Using SevenNet-0 in SevenNet, the transverse speed of sound, elastic constant C11, elastic constant C13 and Young's modulus were calculated for 19 crystals of four elements, and the results are tabulated below.

| crystal | structure | transverse speed of sound (km/s) | C11 (GPa) | C13 (GPa) | Young's modulus (GPa) |
|---|---|---|---|---|---|
| AlGa2InS6 | R3 | 2.1 | 117.76 | 41 | 51.78 |
| SnPb3Te3Se | P4/mmm | 1.7 | 65.76 | 11 | 53.44 |
| AlGaInP3 | P3m1 | 2.8 | 111.82 | 48 | 76.90 |
| Ti2CoRuSb2 | R3m | 1.9 | 160.19 | 104 | 78.37 |
| YSc2Al2N5 | R3m | 4.1 | 322.35 | 141 | 205.84 |
| LiInSn2O6 | R3 | 2.9 | 214.41 | 66 | 133.43 |
| Al3InC2O2 | P3m1 | 3.5 | 211.96 | 86 | 132.95 |
| AlGa2PN2 | I-4m2 | 3.2 | 179.10 | 91 | 115.93 |
| HfTiCN | P4/mmm | 3.9 | 511.88 | 101 | 368.78 |
| Al6NiCuPt2 | P3m1 | 2.2 | 183.48 | 97 | 93.58 |
| Al2RuBiO6 | R3 | 2.9 | 253.05 | 87 | 158.06 |
| LaLuSc2O6 | P-3m1 | 3.2 | 227.00 | 112 | 156.74 |
| YV2InO8 | I-4 | 2.7 | 217.62 | 102 | 101.60 |
| TiAl8CoCu2 | P422 | 1.7 | 128.00 | 85 | 35.47 |
| Ti2Ta2NbIr5 | P4/mmm | 1.6 | 283.24 | 235 | 118.31 |
| BaSrPb2O6 | P4/mmm | 2.4 | 211.41 | 45 | 110.56 |
| SrSnSO2 | P4/mmm | 3.3 | 218.58 | 39 | 146.88 |
| Na2CrCoO4 | P-3m1 | 3.0 | 151.95 | 37 | 98.62 |
| HfTiAsC | P4/mmm | 3.2 | 269.21 | 86 | 219.71 |

The highest transverse speed of sound belongs to YSc2Al2N5 and the lowest transverse speed of sound to Ti2Ta2NbIr5. Where the Young's modulus is higher, the transverse speed of sound is mostly higher too. Compare Ti2Ta2NbIr5 with AlGaInP3: the Young's modulus is 118.31 GPa against 76.90 GPa, so higher for Ti2Ta2NbIr5, while the transverse speed of sound of Ti2Ta2NbIr5 is lower, 1.6 km/s against 2.8 km/s. Of the entries, 3 contain nitrogen. Their mean transverse speed of sound is 3.7 km/s, compared with 2.6 km/s for the others.